### Computed Debye temperature, Young's modulus and longitudinal speed of sound of crystals that contain hafnium

For 17 crystals that contain hafnium, the Debye temperature, Young's modulus and longitudinal speed of sound were calculated with SevenNet-0 in SevenNet. The results are given below.

```
crystal             elastic Debye temperature (K)  Young's modulus (GPa)  longitudinal speed of sound (km/s)
Zr3HfNb2Zn6 (Cmm2)                            158                  33.95                               3.395
YHfNi4 (F-43m)                                272                 103.23                               4.609
HfCo2NiSi4 (Pm)                               337                 113.28                               5.316
ZrHfCr2W2 (Imm2)                              245                 118.64                               4.580
HfTiNb2Si8 (Cm)                               377                 121.92                               5.951
HfTaSi2Ge2 (C2)                               313                 143.47                               4.776
YSc3ZrHfO10 (Cm)                              469                 146.89                               6.870
KHf2BiO6 (Amm2)                               378                 160.75                               5.168
HfTa2Si6 (C222)                               359                 162.98                               5.254
Mg4HfTiO8 (P222_1)                            546                 166.24                               6.945
Sr4Hf3NbO12 (P-1)                             428                 174.56                               5.836
HfWO5 (C2/m)                                  412                 175.48                               6.161
HfTiTaNbO8 (P-1)                              439                 176.06                               6.253
Hf2Sb2O7 (Fd-3m)                              414                 182.28                               5.657
Ba2CaHf3O9 (P-3m1)                            466                 226.42                               6.112
Zr2HfNb2N5 (Cm)                               470                 240.85                               6.836
HfWN2 (P-3m1)                                 409                 300.70                               6.049
```

In general, a higher longitudinal speed of sound goes with a higher Debye temperature in this table. HfCo2NiSi4 is an exception to this: its longitudinal speed of sound is higher than that of KHf2BiO6 (5.316 km/s against 5.168 km/s), yet its Debye temperature is lower (337 K against 378 K).